## Results for crystals of space group P-6m2 that contain arsenic: formation energy and net spin moment per atom

Below you find the formation energy and net spin moment per atom for 7 crystals of space group P-6m2 that contain arsenic. The numbers are calculated values. We used PBE in VASP 6.6.1. The column for mean atomic mass needs no calculation. The formula gives it directly.

```
crystal      formation energy (eV/atom)  mean atomic mass (u)  net moment per atom (μB)
CaNi6As4                          −0.42                    63                     0.000
Ca3TiAs2C                         −0.41                    47                     0.173
CaCo6As4                          −0.39                    63                     0.039
SrCo6As4                          −0.32                    67                     0.035
BaCo6As4                          −0.22                    72                     0.010
MgMn6Al3As3                       −0.20                    51                     0.961
CaCo6Sb3As                        −0.17                    76                     0.000
```

In most cases a higher mean atomic mass goes with a smaller net spin moment per atom. The tendency does not always hold. For SrCo6As4 the mean atomic mass is 67 u, for CaNi6As4 it is 63 u. The net spin moment per atom of SrCo6As4 is 0.035 μB, which is larger than the 0.000 μB of CaNi6As4. The 4 crystals that contain cobalt have a mean net spin moment per atom of 0.021 μB. For the others the mean is 0.378 μB.